Calculated volume per atom and density of crystals of space group Imm2

What follows is a table of 13 crystals of space group Imm2 with their volume per atom and density, each value calculated with MACE-MPA-0 in MACE.

\begin{tabular}{lrr}
\hline
crystal & volume per atom (Å³) & density (g/cm³) \\
\hline
HfTa2V2C5 & 10.641 & 10.960 \\
AlGa2As2N & 18.544 & 4.929 \\
ZrTiPb2O6 & 14.094 & 7.652 \\
NiPt & 13.492 & 15.617 \\
Lu2Al2SiGe & 19.840 & 7.039 \\
Ba3In2S3O3 & 24.211 & 4.899 \\
LuGaO3 & 11.386 & 8.537 \\
AlIn4AsP4 & 25.915 & 4.390 \\
Zr2HfTiNbN5 & 11.408 & 8.322 \\
Ga8As2PN5 & 15.473 & 5.424 \\
Sc2GeTe2Se2 & 26.813 & 5.093 \\
La2AgSi2Pb & 25.459 & 7.056 \\
GeAs2Te2S2 & 25.433 & 5.053 \\
\hline
\end{tabular}

The density and the volume per atom broadly run against each other here, so that a higher density usually comes with a smaller volume per atom. An example that does not follow the pattern is La2AgSi2Pb, whose density of 7.056 g/cm³ exceeds the 4.929 g/cm³ of AlGa2As2N, while the volume per atom of La2AgSi2Pb (25.459 Å³) is larger than that of AlGa2As2N (18.544 Å³). La2AgSi2Pb has the larger volume per atom, yet it is denser than AlGa2As2N. This follows from its heavier atoms, 108.18 u on average against 55.05 u, since density is simply mean atomic mass over volume per atom. Sc2GeTe2Se2 is likewise out of line when set next to Ba3In2S3O3. It has the higher density of the two (5.093 g/cm³, against 4.899 g/cm³ for Ba3In2S3O3), while its volume per atom of 26.813 Å³ is larger than the 24.211 Å³ found for Ba3In2S3O3. You might expect Sc2GeTe2Se2 to be less dense than Ba3In2S3O3, given its larger volume per atom. It is denser because its atoms are heavier, with a mean atomic mass of 82.24 u against 71.44 u. As density is the mean atomic mass divided by the volume per atom, the mass difference outweighs the volume difference.